# Band gap and effective electron mass of crystals of space group I4/mmm

For 6 crystals of space group I4/mmm, we calculated the band gap and effective electron mass using PBEsol as implemented in VASP 6.6.1, and the results are collected here. Before the calculations, the structures were relaxed using r2SCAN. We list the mean atomic mass for reference. It follows from the formula.

| crystal | mean atomic mass (u) | band gap (eV) | electron mass (mₑ) |
|---|---|---|---|
| Ag4WO4 | 75 | 0.92 | 0.3 |
| Ba2SrSn4PbO12 | 62 | 1.04 | 0.2 |
| Sr3Ti2O7 | 39 | 1.86 | 0.6 |
| Sr3Sn2O7 | 51 | 2.19 | 0.3 |
| Zr3HfO8 | 48 | 3.33 | 0.8 |
| Sr3Hf2O7 | 61 | 3.58 | 0.5 |

The effective electron mass ranges from 0.2 mₑ for Ba2SrSn4PbO12 to 0.8 mₑ for Zr3HfO8. Crystals with a higher mean atomic mass tend to have a smaller effective electron mass. An exception appears for Ag4WO4 and Ba2SrSn4PbO12, where Ag4WO4 has the higher mean atomic mass (75 u against 62 u) but a larger effective electron mass (0.3 mₑ against 0.2 mₑ). Ba2SrSn4PbO12 and Sr3Hf2O7 have nearly the same mean atomic mass (62 u and 61 u) but clearly different effective electron masses (0.2 mₑ and 0.5 mₑ).